### Surface energy and mean nearest-neighbour distance of films with (110) faces, calculated values

The table lists 11 films with (110) faces. For each, the surface energy and mean nearest-neighbour distance come from PET-OMat-S calculations run in UPET 0.3.1.

| crystal | crystal structure | film | surface energy (J/m²) | mean nearest-neighbour distance (Å) |
|---|---|---|---|---|
| TiVGe4(110) | F222 | 8.5 Å | 1.50 | 2.56 |
| TiTaC2(110) | P4/mmm | 6.6 Å | 1.46 | 2.16 |
| TiVMnCo(110) | P4mm | 8.3 Å | 2.29 | 2.39 |
| VFe(110) | CsCl type | 16.1 Å | 2.39 | 2.44 |
| TiC(110) | rock salt | 12.3 Å | 3.34 | 2.11 |
| CoNiPt(110) | I4mm | 5.6 Å | 2.22 | 2.47 |
| TaNbSe8(110) | P422 | 12.5 Å | 0.05 | 2.53 |
| NbN(110) | I4_1md | 4.1 Å | 2.45 | 2.11 |
| CoNi2Pd2(110) | I4mm | 3.7 Å | 1.82 | 2.42 |
| YAlSi(110) | Cmcm | 11.2 Å | 1.32 | 2.72 |
| NbCoSn(110) | half-Heusler | 8.3 Å | 1.89 | 2.48 |

The surface energy ranges from 0.05 J/m² for TaNbSe8(110) to 3.34 J/m² for TiC(110). On the whole, the mean nearest-neighbour distance is smaller where the surface energy is higher. CoNiPt(110) and TiTaC2(110) go against this. The surface energy of CoNiPt(110) is higher (2.22 J/m² against 1.46 J/m²), but its mean nearest-neighbour distance is larger (2.47 Å against 2.16 Å).